The maximum zone-centre phonon frequency without LO shift, mean nearest-neighbour distance and formation energy shown here were calculated for 19 crystals that contain lead with UPET 0.3.1 at the PET-OMAD-S level.

```
crystal     structure  max. phonon at Γ, no LO shift (cm⁻¹)  mean nearest-neighbour distance (Å)  formation energy (eV/atom)
Si3Ge4Pb         P3m1                                 375.9                                2.439                       0.165
CsAgPb2Br6     P4/mmm                                 178.6                                3.092                      -0.845
GeSn2Pb5         Pmm2                                 187.4                                2.825                       0.209
V6GePb          P-6m2                                 297.1                                2.587                       0.015
Zn2PbAsP         P4mm                                 227.0                                2.573                      -0.004
Pb2SeS           P3m1                                 159.8                                2.915                      -0.406
HfTi2PbS6      P4/mmm                                 423.3                                2.503                      -0.820
Ga9Pb              C2                                 185.3                                2.687                       0.041
ZnSnPb3S5        I4mm                                 320.1                                2.587                      -0.494
SnPb4Te4Se        R3m                                 137.5                                3.150                      -0.385
SnPb4Se5        I-4m2                                 144.5                                2.891                      -0.292
Ca4Ag2PbBi       R-3m                                 176.0                                3.189                      -0.561
ZnPbTeSe         P3m1                                 201.6                                2.662                      -0.313
ZnPb2Te2S       P-3m1                                 220.0                                2.898                      -0.352
CdPb4Se5        I-4m2                                 166.4                                2.846                      -0.326
CdPbTe2          P3m1                                 143.3                                2.885                      -0.222
HgPbTe2          R-3m                                 120.3                                3.068                      -0.192
Zn2PbN2         P-3m1                                 393.3                                2.200                       0.258
Cd5PbSe6        P-3m1                                 156.9                                2.834                      -0.478
```

For most crystals, the higher the maximum zone-centre phonon frequency without LO shift, the smaller the mean nearest-neighbour distance. CsAgPb2Br6 and CdPbTe2 go against this. CsAgPb2Br6 has the higher maximum zone-centre phonon frequency without LO shift (178.6 cm⁻¹ against 143.3 cm⁻¹), yet its mean nearest-neighbour distance, 3.092 Å, is larger than that of CdPbTe2, 2.885 Å. A further case is Ca4Ag2PbBi against SnPb4Se5. Although Ca4Ag2PbBi has the higher maximum zone-centre phonon frequency without LO shift (176.0 cm⁻¹ versus 144.5 cm⁻¹), its mean nearest-neighbour distance is larger, at 3.189 Å compared with 2.891 Å for SnPb4Se5. Ca4Ag2PbBi and Zn2PbN2 mark the two ends of the range in mean nearest-neighbour distance, with 3.189 Å and 2.200 Å.